Calculated formation energy, density and lattice parameter a for crystals of space group Pm-3m that contain oxygen

The table below lists the formation energy, density and lattice parameter a of 6 crystals of space group Pm-3m that contain oxygen, calculated with optB88-vdW in SIESTA. The column for mean atomic mass came from the formula alone, not from the calculations.

```
crystal,formation energy (eV/atom),density (g/cm³),a (Å),mean atomic mass (u)
Zn3CdO4,-1.601,7.04,4.445,46.6
Ca3SnO,-1.898,3.79,4.815,51.0
ZnCd3O4,-1.460,7.70,4.651,58.3
Zn3SnO,-0.221,6.85,4.312,66.2
Sr3SnO,-1.826,4.85,5.144,79.5
Cd3SnO,-0.256,7.50,4.710,94.4
```

Of the crystals in the table, Sr3SnO had the largest lattice parameter a (5.144 Å) and Zn3SnO the smallest lattice parameter a (4.312 Å). On the whole, the lattice parameter a tended to be smaller where the formation energy was higher. Comparing Cd3SnO with Zn3CdO4 gave an exception. Cd3SnO had a higher formation energy, -0.256 eV/atom against -1.601 eV/atom, and still a lattice parameter a that was larger, 4.710 Å against 4.445 Å.